Calculations with HSE06 in PySCF gave the minimum direct gaps of 7 crystals of two elements. The table shows the results. A separate relaxation with r2SCAN+D3(BJ) gave the crystal structures used here. The mean atomic mass comes from the chemical formula, not from the calculations.

```
crystal  structure  mean atomic mass (u)  minimum direct gap (eV)
HgSe        P3_221                 139.8                     1.51
TeI2        rutile                 127.1                     1.45
HgBr2         R-3m                 120.1                     2.53
PI3            R-3                 102.9                     2.86
CdBr2         R-3m                  90.7                     3.93
TeCl2       rutile                  66.2                     1.69
CdCl2         R-3m                  61.1                     4.77
```

The minimum direct gap is largest for CdCl2, at 4.77 eV. It is smallest for TeI2, at 1.45 eV. The minimum direct gap tends to fall as the mean atomic mass rises. When the mean atomic mass is higher, the minimum direct gap is mostly smaller. An exception is PI3. Its mean atomic mass of 102.9 u is higher than the 66.2 u of TeCl2. Its minimum direct gap of 2.86 eV is larger than the 1.69 eV of TeCl2.